Crystals that contain rhenium compared by density, elastic constant C33 and bulk modulus

All values in the table are calculated. They cover the density, elastic constant C33 and bulk modulus of 8 crystals that contain rhenium and come from MACE-MPA-0 runs in MACE.

```json
[
  {"crystal": "Li2ReMoO6 (R-3)", "density (g/cm³)": 5.920, "C33 (GPa)": 169, "bulk modulus (GPa)": 129.1},
  {"crystal": "Pt3Re (I4/mmm)", "density (g/cm³)": 21.113, "C33 (GPa)": 472, "bulk modulus (GPa)": 324.2},
  {"crystal": "CsGaRe2O6 (P4/mmm)", "density (g/cm³)": 8.069, "C33 (GPa)": 411, "bulk modulus (GPa)": 147.9},
  {"crystal": "Mn2ReSnC (P4/mmm)", "density (g/cm³)": 11.034, "C33 (GPa)": 392, "bulk modulus (GPa)": 132.8},
  {"crystal": "CrRe2 (P-3m1)", "density (g/cm³)": 16.500, "C33 (GPa)": 370, "bulk modulus (GPa)": 234.8},
  {"crystal": "TaCoRe (P3m1)", "density (g/cm³)": 15.871, "C33 (GPa)": 405, "bulk modulus (GPa)": 245.7},
  {"crystal": "Na2ReMoO6 (R-3)", "density (g/cm³)": 5.850, "C33 (GPa)": 165, "bulk modulus (GPa)": 117.0},
  {"crystal": "V2Ga2CoRe3 (R3m)", "density (g/cm³)": 12.989, "C33 (GPa)": 424, "bulk modulus (GPa)": 263.2}
]
```

The density generally follows the bulk modulus: where one is higher, the other is usually higher. Compare V2Ga2CoRe3 and CrRe2: 263.2 GPa against 234.8 GPa for the bulk modulus, but 12.989 g/cm³ against 16.500 g/cm³ for the density, so the density of V2Ga2CoRe3 is lower despite its higher bulk modulus. Of the crystals listed, 3 contain oxygen. Their mean bulk modulus is 131.3 GPa, compared with 240.1 GPa for the rest.